# Fermi velocity and density of states near the Fermi level of crystals that contain sulfur

Listed below are the Fermi velocity and density of states near the Fermi level of 16 crystals that contain sulfur, as calculated with PBE in Elk 10.4.9. For the geometry, we used structures that had already been relaxed with PBEsol. No calculation is involved in the mean atomic mass. It is fixed by the formula.

| crystal | structure | mean Fermi velocity (×10⁵ m/s) | mean atomic mass (u) | DOS within 0.2 eV of the Fermi level (states/eV per atom) |
|---|---|---|---|---|
| TiS | NiAs type | 2.65 | 39.96 | 0.55 |
| MnS | rock salt | 5.75 | 43.50 | 0.60 |
| GaCuSO | P3m1 | 3.79 | 45.33 | 0.29 |
| CuS | P4_2/mmc | 6.26 | 47.80 | 0.39 |
| Zn2SeS | R-3m | 3.98 | 60.45 | 0.21 |
| MgHgS2 | P4/mmm | 5.70 | 72.25 | 0.21 |
| Zn2TeS | P4/mmm | 5.62 | 72.60 | 0.29 |
| ZnHgS2 | P4/mmm | 6.57 | 82.52 | 0.27 |
| LaS | rock salt | 7.13 | 85.48 | 0.55 |
| TaInS2 | P-6m2 | 5.08 | 89.97 | 0.31 |
| LuS | rock salt | 9.62 | 103.52 | 0.40 |
| HgGeTeS | P4/mmm | 7.14 | 108.22 | 0.26 |
| AuS | wurtzite | 4.71 | 114.52 | 0.68 |
| AuS | zinc blende | 5.58 | 114.52 | 0.76 |
| AuS | rock salt | 10.25 | 114.52 | 0.44 |
| HgPbTeS | P4/mmm | 6.62 | 141.86 | 0.35 |

For these crystals, the density of states near the Fermi level and the mean atomic mass appear to be unrelated. Among the entries, 3 crystals contain gold. Their density of states near the Fermi level averages 0.63 states/eV per atom, and that of the other crystals 0.36 states/eV per atom.